**Maximum atomic spin moment, volume per atom, band gap on the k-point mesh and formation energy of crystals that contain germanium from calculation**

The table lists 18 crystals that contain germanium with their maximum atomic spin moment, volume per atom, band gap on the k-point mesh and formation energy, calculated with PBE+U in VASP 6.6.1. Zero stands for any gap under 0.1 eV.

<table>
<tr><th>crystal</th><th>max. spin moment of an atom (μB)</th><th>volume per atom (Å³)</th><th>gap on the k-point mesh (eV)</th><th>formation energy (eV/atom)</th></tr>
<tr><td>V3GeO8 (C2)</td><td>1.19</td><td>9.6</td><td>0.66</td><td>-2.21</td></tr>
<tr><td>Rb2Ni3Ge5O14 (P-1)</td><td>1.79</td><td>13.7</td><td>1.72</td><td>-1.92</td></tr>
<tr><td>SrNi2Ge2O7 (Cmcm)</td><td>1.81</td><td>14.7</td><td>2.64</td><td>-2.04</td></tr>
<tr><td>CrCdGeO5 (C2/c)</td><td>2.23</td><td>12.2</td><td>0.60</td><td>-1.91</td></tr>
<tr><td>BaCo2Ge2O7 (Cmcm)</td><td>2.70</td><td>15.7</td><td>2.23</td><td>-2.13</td></tr>
<tr><td>Tl2CoGe2O6 (C222_1)</td><td>2.70</td><td>17.0</td><td>2.40</td><td>-1.68</td></tr>
<tr><td>ZnCrGeO4 (Pnma)</td><td>3.74</td><td>12.2</td><td>0.00</td><td>-1.93</td></tr>
<tr><td>FeCuGe2O6 (C222)</td><td>4.19</td><td>16.5</td><td>0.49</td><td>-1.67</td></tr>
<tr><td>MnFe6Ge2O9 (I4/mmm)</td><td>4.34</td><td>14.2</td><td>0.11</td><td>-1.12</td></tr>
<tr><td>Mn2GeO4 (P2_12_12_1)</td><td>4.63</td><td>12.7</td><td>1.64</td><td>-2.11</td></tr>
<tr><td>MnCoGe2O6 (C2/c)</td><td>4.63</td><td>11.9</td><td>1.28</td><td>-1.96</td></tr>
<tr><td>Eu2IrRuGe2 (Pmc2_1)</td><td>6.72</td><td>20.4</td><td>0.00</td><td>-0.45</td></tr>
<tr><td>Ca2EuGe3O9 (P-1)</td><td>6.73</td><td>15.4</td><td>0.66</td><td>-2.73</td></tr>
<tr><td>EuNi3Ge2 (P6/mmm)</td><td>6.74</td><td>15.9</td><td>0.00</td><td>-0.40</td></tr>
<tr><td>Ba2EuGe2 (P4_32_12)</td><td>6.77</td><td>33.2</td><td>0.43</td><td>-0.53</td></tr>
<tr><td>Gd2Co2IrGe5 (Ima2)</td><td>6.90</td><td>17.3</td><td>0.00</td><td>-0.61</td></tr>
<tr><td>Gd7Cu8Ge10 (Cmmm)</td><td>6.91</td><td>18.7</td><td>0.00</td><td>-0.60</td></tr>
<tr><td>Gd2AlGe2 (C2/c)</td><td>6.99</td><td>22.0</td><td>0.00</td><td>-0.71</td></tr>
</table>

Ba2EuGe2 has the largest volume per atom in the table, 33.2 Å³, and V3GeO8 the smallest, 9.6 Å³. A higher formation energy tends to go with a larger volume per atom in this table.

The tendency does not hold for CrCdGeO5 and BaCo2Ge2O7. Although CrCdGeO5 has the higher formation energy, -1.91 eV/atom compared with -2.13 eV/atom, its volume per atom of 12.2 Å³ is smaller than the 15.7 Å³ of BaCo2Ge2O7. ZnCrGeO4 and Ca2EuGe3O9 form a further exception: ZnCrGeO4 has the higher formation energy (-1.93 eV/atom against -2.73 eV/atom), yet its volume per atom of 12.2 Å³ is smaller than the 15.4 Å³ of Ca2EuGe3O9. Of the crystals listed, 12 contain oxygen. Their mean volume per atom is 13.8 Å³, compared with 21.2 Å³ for the others.